Each of the 9 crystals that contain tin in the table was calculated with PBE using the unnamed code, and the columns give their bulk modulus, mean nearest-neighbour distance and formation energy.

| crystal | structure | bulk modulus (GPa) | mean nearest-neighbour distance (Å) | formation energy (eV/atom) |
|---|---|---|---|---|
| GeSn | R-3m | 42.41 | 2.6618 | 0.10 |
| Si2GeSnC2 | P3m1 | 107.11 | 2.0033 | 0.40 |
| Si2Ge3Sn | Cmc2_1 | 63.45 | 2.4617 | 0.05 |
| SiGe4Sn3 | P-43m | 50.53 | 2.5550 | 0.06 |
| Sr3CaHg2Sn2 | P-4m2 | 31.90 | 3.4415 | -0.66 |
| Si4GeSnC2 | Pm | 104.62 | 2.0590 | 0.32 |
| Sn4Te3Se | Pm-3m | 42.68 | 3.1635 | -0.30 |
| Si5SnC6 | P3m1 | 191.82 | 1.9083 | 0.00 |
| Si3Ge3Sn2 | P3m1 | 58.51 | 2.4998 | 0.13 |

Crystals with a larger mean nearest-neighbour distance tend to have a lower bulk modulus, although the trend is not without exceptions. Sn4Te3Se and GeSn show that the rule can fail. The mean nearest-neighbour distance is larger for Sn4Te3Se (3.1635 Å) than for GeSn (2.6618 Å), whereas the bulk modulus is higher for Sn4Te3Se (42.68 GPa) than for GeSn (42.41 GPa).